Listed below are the defect formation energy and maximum shift of a host atom of 10 aluminium interstitials, as calculated with PET-MAD-S 1.6 in UPET.

| crystal | crystal structure | defect | defect formation energy (eV) | max. shift of a host atom (Å) |
|---|---|---|---|---|
| AlGaSe3 | R-3 | Al interstitial, cell of 31 atoms | 0.3 | 0.494 |
| BaCaAl4 | Pmmm | Al interstitial, cell of 25 atoms | 0.6 | 0.527 |
| AlGaPN | Pmm2 | Al interstitial, cell of 33 atoms | 2.4 | 0.716 |
| AlInCu2Se4 | I-4 | Al interstitial, cell of 33 atoms | 2.5 | 1.313 |
| ZrTaAlC | P-3m1 | Al interstitial, cell of 33 atoms | 0.1 | 0.911 |
| AlGaSbAs | R3m | Al interstitial, cell of 29 atoms | 1.9 | 2.424 |
| Mg3Al2N4 | C2/c | Al interstitial, cell of 37 atoms | 5.6 | 0.400 |
| Al | hcp | Al interstitial, cell of 49 atoms | 2.8 | 1.370 |
| Mg14AlBi | P-6m2 | Al interstitial, cell of 33 atoms | 1.5 | 0.941 |
| Al5GaP6 | Pm | Al interstitial, cell of 25 atoms | 3.1 | 0.116 |

When the crystals are compared by defect formation energy, no consistent pattern in the maximum shift of a host atom emerges. The highest defect formation energy in the table is found for the Al interstitial in Mg3Al2N4 (5.6 eV), and the lowest defect formation energy for the Al interstitial in ZrTaAlC (0.1 eV).

The energies reported are those of neutral defects, for which atoms are exchanged with the pure elements.